The exciton binding energy and refractive index at 589 nm with excitons of 12 crystals that contain barium were computed with G0W0+BSE. VASP 6.6.1 was used for all runs, and the table shows the results. Before these calculations, the structures had been relaxed with HSE06.

```
crystal	binding energy of the lowest direct exciton (eV)	refractive index at 589 nm, with excitons
BaSrScSbO6 (R3)	0.60	1.99
Ba2ZrSnO6 (Fm-3m)	0.68	2.03
BaZrO3 (cubic perovskite)	0.51	2.11
BaZrAl2O6 (R32)	0.55	2.12
BaSrScBiO6 (R3)	0.60	2.15
Ba2TiSnO6 (P4mm)	0.85	2.19
BaCaScTaO6 (F-43m)	0.47	2.21
Ba2HfTiO6 (P4mm)	0.66	2.21
Ba2ZrTiO6 (P4mm)	0.62	2.25
Ba2ScTaO6 (Fm-3m)	0.48	2.26
Ba2TiSnO6 (Fm-3m)	0.74	2.29
BaSnPbO4 (Cmc2_1)	0.61	2.31
```

The refractive index at 589 nm with excitons is highest for BaSnPbO4 (2.31) and lowest for BaSrScSbO6 (1.99). The refractive index at 589 nm with excitons does not follow the exciton binding energy in any clear way here. Of the crystals in the table, 4 contain titanium. They average 2.23 in refractive index at 589 nm with excitons. The remaining crystals average 2.15.